Take 9 crystals that contain tantalum. Their effective electron mass, minimum optical phonon frequency and volume per atom were worked out with PBEsol in the unnamed plane-wave code, and that is what the table shows.

| crystal | electron mass (mₑ) | min. optical phonon at Γ (cm⁻¹) | volume per atom (Å³) |
|---|---|---|---|
| Sc2TaNbO8 (P2) | 2.0 | 125.05 | 11.527 |
| TaGaO4 (P2/c) | 0.9 | 113.35 | 10.607 |
| MgHfTa2O8 (P2) | 1.2 | 100.27 | 11.514 |
| YTaO4 (P4/nbm) | 2.8 | 39.95 | 11.907 |
| KLiTa2O6 (R3) | 0.9 | 27.28 | 12.295 |
| K3TaO8 (I-42m) | 1.5 | 27.17 | 14.962 |
| ScTaPb2O6 (Pmm2) | 0.3 | -79.95 | 13.543 |
| TaPb2BiO6 (I4/m) | 0.4 | -128.35 | 14.809 |
| TaPb2BiO6 (Pmm2) | 0.5 | -134.93 | 16.700 |

If you run down the column, Sc2TaNbO8 has the highest minimum optical phonon frequency at 125.05 cm⁻¹, and TaPb2BiO6 (Pmm2) has the lowest at -134.93 cm⁻¹. If you sort by volume per atom, the minimum optical phonon frequencies tend to drop as you go, so a larger volume per atom mostly goes with a lower minimum optical phonon frequency. The tendency does not hold for every pair. Sc2TaNbO8 has the larger volume per atom (11.527 Å³ against 10.607 Å³ for TaGaO4), yet its minimum optical phonon frequency of 125.05 cm⁻¹ is higher than that of TaGaO4, at 113.35 cm⁻¹. If you split the table, the 3 crystals that contain lead come to a mean minimum optical phonon frequency of -114.41 cm⁻¹, and the rest to 72.18 cm⁻¹. The volume per atom of K3TaO8 is 14.962 Å³ and that of TaPb2BiO6 (I4/m) is 14.809 Å³, about the same. Their minimum optical phonon frequencies, though, come out quite different: 27.17 cm⁻¹ and -128.35 cm⁻¹. If you see a minus sign in front of a phonon frequency here, read it as an imaginary frequency. That means the structure, as it stands, is not stable. Some of these crystals exist only on paper, and calculations of this kind don't show whether all of them can be made.